Crystals of space group Im-3m: volume per atom, Young's modulus and formation energy

PBEsol calculations in VASP gave the volume per atom, Young's modulus and formation energy listed here for 9 crystals of space group Im-3m.

```
crystal   volume per atom (Å³)  Young's modulus (GPa)  formation energy (eV/atom)
GeAs3                   19.376                  136.4                        0.06
Al4NiOs3                13.114                  273.1                       -0.46
ScTi3Ru4                14.510                  271.5                       -0.69
Al4Ni3Pt                12.496                  180.9                       -0.73
Sc3AlIr4                15.461                  236.4                       -0.99
K4Br3Cl                 29.483                   25.8                       -1.83
Cs4IBr3                 40.478                   22.4                       -1.84
Rb4Br3Cl                32.802                   25.8                       -1.85
Cs4Br3Cl                37.246                   24.5                       -1.92
```

Crystals with a higher Young's modulus mostly have a smaller volume per atom. One exception is ScTi3Ru4 compared with Al4Ni3Pt: a higher Young's modulus (271.5 GPa against 180.9 GPa), but a larger volume per atom (14.510 Å³ against 12.496 Å³).